Calculations with PBEsol+D3(BJ), run in SIESTA, gave the maximum gap near the Fermi level and maximum atomic spin moment of 10 point defects in crystals that contain oxygen, which are listed in the table. The calculations started from crystal structures that had been relaxed with PBEsol.

```
crystal    crystal structure                                                                defect  max. gap near the Fermi level (eV)  max. spin moment of an atom (μB)
BeO                 P4_2/mnm                                          Be vacancy, cell of 31 atoms                               6.640                             0.404
LiAlO2                  R-3m  P-doped, −0.75% biaxial strain in the (0001) plane, cell of 28 atoms                               4.149                             0.509
ZnCO3                   R-3c                                          Zn vacancy, cell of 39 atoms                               3.974                             0.113
AlGaO3                   R32                                          Ga vacancy, cell of 39 atoms                               3.688                             0.427
NaHO                    Pbcm                                           H vacancy, cell of 23 atoms                               2.929                             0.808
MgO                rock salt                                             P-doped, cell of 32 atoms                               2.868                             0.474
Zn4SiSnO8                I-4                                          Zn vacancy, cell of 27 atoms                               1.910                             0.310
MgZnO2                    C2                            Mg vacancy (site 2 of 3), cell of 35 atoms                               1.629                             0.452
GeO2                  P3_221                                          Ge vacancy, cell of 26 atoms                               1.585                             0.997
MgZn4O5                  R3m                            Zn vacancy (site 4 of 4), cell of 29 atoms                               1.198                             0.388
```

The Ge vacancy in GeO2 gave the largest maximum atomic spin moment of all the crystals listed (0.997 μB), and the Zn vacancy in ZnCO3 gave the smallest maximum atomic spin moment (0.113 μB). Within this set, knowing the maximum atomic spin moment of a crystal said little about its maximum gap near the Fermi level.